Poisson's ratio, Young's modulus and bulk modulus of crystals that contain indium

Listed here are 10 crystals that contain indium together with their Poisson's ratio, Young's modulus and bulk modulus. The values come from PBE+D3 calculations run in CP2K 2026.2.

```
crystal	Poisson's ratio	Young's modulus (GPa)	bulk modulus (GPa)
InTe (R3m)	0.2669	30.8	22
Li3In (Fm-3m)	0.2497	36.9	25
In2SeS (P-6m2)	0.2871	38.6	30
In2SeS (P-3m1)	0.2858	39.3	31
GaInS2 (R3m)	0.2360	49.5	32
AlInBi2 (R3m)	0.2969	47.0	39
InTe (NiAs type)	0.2679	60.4	43
InAlSb2 (R3m)	0.2719	62.4	46
LaIn3 (Cu3Au type)	0.2612	76.5	53
Al3InSb2As2 (Pmm2)	0.2639	79.0	56
```

On the whole, the Young's modulus and the bulk modulus rise together: a higher Young's modulus mostly goes with a higher bulk modulus. The trend does not hold for GaInS2 and AlInBi2. Although GaInS2 has a higher Young's modulus (49.5 GPa versus 47.0 GPa), its bulk modulus is lower, at 32 GPa compared with 39 GPa. At 56 GPa, the bulk modulus of Al3InSb2As2 is the highest in the set. At the other end is InTe (R3m), with 22 GPa.